Point defects in crystals that contain silicon: change in volume per atom and distance to the site's neighbours

This covers 20 point defects in crystals that contain silicon. The change in volume per atom and distance to the site's neighbours in the table were all obtained from PET-OMat-S+D3(BJ) calculations in UPET.

| crystal | crystal structure | defect | change in volume (%) | mean distance to neighbours (Å) |
|---|---|---|---|---|
| SiS2 | CdI2 type | 3.12% Se | 0.55 | 2.4238 |
| HfSiC2 | P3m1 | In-doped, cell of 36 atoms | 2.37 | 2.2433 |
| TiSi2O6 | C222 | 4.17% N | −1.72 | 1.6670 |
| Mg2SiO4 | P-3m1 | 12.5% Na | 2.21 | 2.2274 |
| Mg2SiSnN4 | I-4 | Sb-doped, cell of 32 atoms | 3.11 | 1.9981 |
| CoSi | P2_13 | Ge-doped, cell of 32 atoms | 0.89 | 2.5466 |
| Si7Sn9 | Cm | 5.56% Ga | −1.47 | 2.4656 |
| CsRbSiAs2 | Ima2 | Se-doped, cell of 30 atoms | 0.03 | 2.4785 |
| SiO2 | P3_121 | 11.1% B | −4.34 | 1.4750 |
| SiGe2Sn3N8 | Pm | 6.25% S | 4.95 | 2.3080 |
| Si3SnC4 | R3m | Bi-doped, cell of 32 atoms | 0.80 | 2.1760 |
| Si3N4 | P31c | Ce-doped, cell of 28 atoms | 6.38 | 2.1479 |
| Ti2PdPtSi2 | Pmn2_1 | Al-doped, cell of 24 atoms | 0.75 | 2.6003 |
| SiH | P-3m1 | Al-doped, cell of 36 atoms | 0.63 | 1.6148 |
| SiGeN2O | P2_1 | 16.7% F | 1.81 | 1.9141 |
| SnSiO4 | P2 | In-doped, cell of 36 atoms | 0.48 | 2.0362 |
| TiSiC2 | P3m1 | Al-doped, cell of 32 atoms | 1.03 | 2.0078 |
| Si5GeN8 | R-3m | S-doped, cell of 28 atoms | 4.35 | 2.1437 |
| SiPBr | Ima2 | S-doped, cell of 30 atoms | −1.61 | 2.1609 |
| Si4SnC5 | P3m1 | Ga-doped, cell of 70 atoms | −0.89 | 1.9840 |

The distance to the site's neighbours ranges from 1.4750 Å for SiO2 with 11.1% B up to 2.6003 Å for Al-doped Ti2PdPtSi2. As far as this table goes, the distance to the site's neighbours doesn't follow the change in volume per atom in any consistent way. For the 5 crystals that contain oxygen, the mean distance to the site's neighbours is 1.8639 Å. For all the others it is 2.2200 Å.